We calculated the formation energy and mean nearest-neighbour distance of 7 crystals that contain zirconium with PBE, running the calculations in VASP. The table gathers the results. The mean atomic mass was not calculated in the usual sense. You can get it from the formula alone.

```json
[
  {"crystal": "ZrBe12", "structure": "I4/mmm", "formation energy (eV/atom)": -0.160, "mean atomic mass (u)": 15.3, "mean nearest-neighbour distance (Å)": 2.1817},
  {"crystal": "Zr2SiGeO8", "structure": "Pm", "formation energy (eV/atom)": -2.646, "mean atomic mass (u)": 34.3, "mean nearest-neighbour distance (Å)": 1.9174},
  {"crystal": "Zr5HfTi4Si6", "structure": "Amm2", "formation energy (eV/atom)": -0.852, "mean atomic mass (u)": 62.2, "mean nearest-neighbour distance (Å)": 2.7000},
  {"crystal": "Zr4HfP3C2", "structure": "R-3m", "formation energy (eV/atom)": -1.142, "mean atomic mass (u)": 66.0, "mean nearest-neighbour distance (Å)": 2.4717},
  {"crystal": "Lu2Zr3Al3", "structure": "Amm2", "formation energy (eV/atom)": -0.124, "mean atomic mass (u)": 88.1, "mean nearest-neighbour distance (Å)": 3.0144},
  {"crystal": "Zr3Hf2Se10", "structure": "C2/m", "formation energy (eV/atom)": -1.019, "mean atomic mass (u)": 94.7, "mean nearest-neighbour distance (Å)": 2.6886},
  {"crystal": "Lu3ZrTe4", "structure": "Pm-3m", "formation energy (eV/atom)": -0.898, "mean atomic mass (u)": 140.8, "mean nearest-neighbour distance (Å)": 3.0048}
]
```

Scanning the mean nearest-neighbour distance column, you will find the largest value for Lu2Zr3Al3, at 3.0144 Å, and the smallest for Zr2SiGeO8, at 1.9174 Å. As a rough rule, crystals with a higher mean atomic mass also tend to have a larger mean nearest-neighbour distance. Not every pair follows this rule. Zr2SiGeO8 has a higher mean atomic mass than ZrBe12 (34.3 u against 15.3 u), yet its mean nearest-neighbour distance is smaller: 1.9174 Å against 2.1817 Å.